With G0W0@HSE06 in VASP, the minimum direct gaps were calculated for 17 crystals that contain tin, and the table collects the results. Structural relaxation had been carried out separately, with r2SCAN. The column of mean atomic mass is derived from the formula rather than calculated.

| crystal | structure | mean atomic mass (u) | minimum direct gap (eV) |
|---|---|---|---|
| ZnAu2SnSe3S | Cm | 106 | 0.701 |
| MgSnPbSe3 | P3m1 | 98 | 0.790 |
| ZnAg2SnSe3S | Cm | 84 | 0.972 |
| Zn2Sn2As3P | C2 | 78 | 1.069 |
| MgSnPbS3 | P3m1 | 74 | 1.077 |
| CdAg2SnS4 | Ama2 | 72 | 1.175 |
| ZnAg2SnS4 | Ama2 | 66 | 1.234 |
| ZnGa2SnN4 | I-42m | 47 | 2.146 |
| Mg2GeSnS6 | R3 | 43 | 2.643 |
| MgSn2O3 | P3m1 | 52 | 2.825 |
| ZrSnS4 | I-4 | 56 | 3.299 |
| ZrSnPb2O6 | P4/mmm | 72 | 3.561 |
| ZnSnO3 | R-3 | 46 | 4.017 |
| Ba2TiSnO6 | P4mm | 54 | 5.325 |
| Ca3HfSnO7 | I4mm | 44 | 5.836 |
| Hf3SnO8 | P2 | 65 | 6.273 |
| Mg2GeSnO6 | R3 | 34 | 6.311 |

No crystal in the table exceeds the minimum direct gap of Mg2GeSnO6 (6.311 eV), and none falls below that of ZnAu2SnSe3S (0.701 eV). Where the mean atomic mass is higher, the minimum direct gap is mostly smaller.

A counterexample is Hf3SnO8, whose mean atomic mass of 65 u is higher than the 43 u of Mg2GeSnS6, while its minimum direct gap, 6.273 eV, is larger than the 2.643 eV found for Mg2GeSnS6. A further exception is ZrSnPb2O6. Its mean atomic mass of 72 u is higher than that of ZnGa2SnN4 (47 u), yet its minimum direct gap of 3.561 eV is larger than the 2.146 eV of ZnGa2SnN4. ZnAg2SnS4 and Hf3SnO8 have nearly the same mean atomic mass, 66 u and 65 u, but clearly different values of minimum direct gap, 1.234 eV and 6.273 eV. The mean minimum direct gap is 4.878 eV for the 7 crystals that contain oxygen and 1.511 eV for all others.